The following table gives formation energies for 16 crystals that contain vanadium, as calculated by Quantum ESPRESSO at the rev-vdW-DF2 level. The column for mean atomic mass is computed from the formula alone.

| crystal | structure | formation energy (eV/atom) | mean atomic mass (u) |
|---|---|---|---|
| VS2 | CdI2 type | -1.05 | 38.4 |
| YVS6 | Pm | -1.03 | 41.5 |
| VWMo2S8 | Imm2 | -1.02 | 56.9 |
| VWMoS6 | Cm | -1.01 | 58.1 |
| VWS4 | Pmmn | -1.00 | 60.5 |
| V2ReWS8 | Pmm2 | -0.97 | 60.7 |
| VGeSnC | R3m | 0.37 | 63.6 |
| VW2MoS8 | Imm2 | -1.00 | 64.3 |
| VGe2As | R3m | 0.09 | 67.8 |
| VMo3Se8 | Imm2 | -0.68 | 80.9 |
| VMoSn2Se8 | P2/m | -0.39 | 84.7 |
| VGaSn2 | R3m | 0.25 | 89.5 |
| VW2MoSe8 | P2/m | -0.47 | 95.5 |
| VMo3Te4Se4 | Cm | -0.46 | 97.1 |
| VW3Se8 | Imm2 | -0.61 | 102.9 |
| V3WTe7Se | Pm | -0.26 | 109.1 |

Formation energy ranges from -1.05 eV/atom for VS2 to 0.37 eV/atom for VGeSnC. A higher formation energy mostly goes with a higher mean atomic mass. VGeSnC and VW3Se8 do not follow this tendency. The formation energy of VGeSnC is higher (0.37 eV/atom vs. -0.61 eV/atom), yet its mean atomic mass is lower than that of VW3Se8 (63.6 u vs. 102.9 u). Likewise, VGe2As (formation energy 0.09 eV/atom, mean atomic mass 67.8 u) and VW2MoSe8 (formation energy -0.47 eV/atom, mean atomic mass 95.5 u) do not follow the tendency: VGe2As has the higher formation energy, but its mean atomic mass is lower. The 3 crystals that contain tin have a mean formation energy of 0.08 eV/atom. For the others, the mean is -0.73 eV/atom.